Calculated volume per atom and density of states near the Fermi level of crystals that contain tin

Calculated with WC in SIESTA 5.4.2, the volume per atom and density of states near the Fermi level of 9 crystals that contain tin are collected in the table below.

| crystal | structure | volume per atom (Å³) | DOS within 0.2 eV of the Fermi level (states/eV per atom) |
|---|---|---|---|
| Zr4Sn2CN | P-3m1 | 17.4 | 0.41 |
| Cu2AuSn | Heusler | 15.5 | 0.25 |
| Hf4Sn2CN | P-3m1 | 16.8 | 0.35 |
| Ge3Sn | Fm-3m | 20.9 | 0.59 |
| InAgSn2 | P-3m1 | 25.8 | 0.40 |
| CuPdSn2 | Pnnm | 19.3 | 0.36 |
| Ti4Sn2CN | P-3m1 | 14.5 | 0.60 |
| AuPdSn2 | P-3m1 | 21.4 | 0.36 |
| Ag3Sn | Cu3Au type | 18.5 | 0.29 |

For these crystals, knowing the density of states near the Fermi level says little about the volume per atom. Along the series Ti4Sn2CN 0.60 states/eV per atom, Zr4Sn2CN 0.41 states/eV per atom, Hf4Sn2CN 0.35 states/eV per atom, where one element moves down its group, the density of states near the Fermi level falls at each step.